Below are energy above the bulk and work function of 12 sheets that contain antimony. All values were calculated with PBE+D3(BJ) in VASP.

<table>
<tr><th>crystal</th><th>form</th><th>energy above the bulk (J/m²)</th><th>work function (eV)</th></tr>
<tr><td>Sb4As3Br3</td><td>2 layers</td><td>0.4</td><td>4.871</td></tr>
<tr><td>InSbSe3</td><td>2 layers</td><td>0.4</td><td>5.363</td></tr>
<tr><td>NbSbS4</td><td>single layer</td><td>0.4</td><td>5.573</td></tr>
<tr><td>TaSbSe4</td><td>2 layers</td><td>0.5</td><td>5.363</td></tr>
<tr><td>NbSbSe4</td><td>3 layers</td><td>0.5</td><td>5.275</td></tr>
<tr><td>Cu2Sb2Se5</td><td>single layer</td><td>0.5</td><td>4.883</td></tr>
<tr><td>VSbSe4</td><td>2 layers</td><td>0.5</td><td>5.296</td></tr>
<tr><td>NbSbTe4</td><td>2 layers</td><td>0.5</td><td>4.365</td></tr>
<tr><td>AlSb</td><td>3 layers</td><td>0.7</td><td>4.067</td></tr>
<tr><td>InSb</td><td>2 layers</td><td>0.9</td><td>4.623</td></tr>
<tr><td>SbP2</td><td>2 layers</td><td>0.9</td><td>4.143</td></tr>
<tr><td>In2BiSb</td><td>2 layers</td><td>0.9</td><td>4.693</td></tr>
</table>

Work function spans from 4.067 eV for AlSb to 5.573 eV for NbSbS4. Crystals with a larger work function mostly have a lower energy above the bulk, with some exceptions.

TaSbSe4 and Sb4As3Br3 go against this: TaSbSe4 has the larger work function (5.363 eV against 4.871 eV) but the higher energy above the bulk (0.5 J/m² against 0.4 J/m²). Likewise, InSb has a larger work function than AlSb (4.623 eV vs. 4.067 eV) but a higher energy above the bulk (0.9 J/m² vs. 0.7 J/m²). Mean work function: 5.236 eV for the 5 crystals that contain selenium, 4.619 eV for the others.